All values in this table were calculated with PBEsol+D3(BJ), using GPAW. It covers the lattice parameter a and density of 7 crystals with the bcc structure.

| crystal | a (Å) | density (g/cm³) |
|---|---|---|
| Nb | 3.23 | 9.18 |
| Li | 3.31 | 0.63 |
| Pb | 3.83 | 12.29 |
| Fe | 2.78 | 8.66 |
| Au | 3.23 | 19.47 |
| Zn | 3.00 | 8.02 |
| Sb | 3.67 | 8.21 |

The largest lattice parameter a in the table belonged to Pb, at 3.83 Å, and the smallest to Fe, at 2.78 Å. Across these crystals, the density gave no useful indication of the lattice parameter a.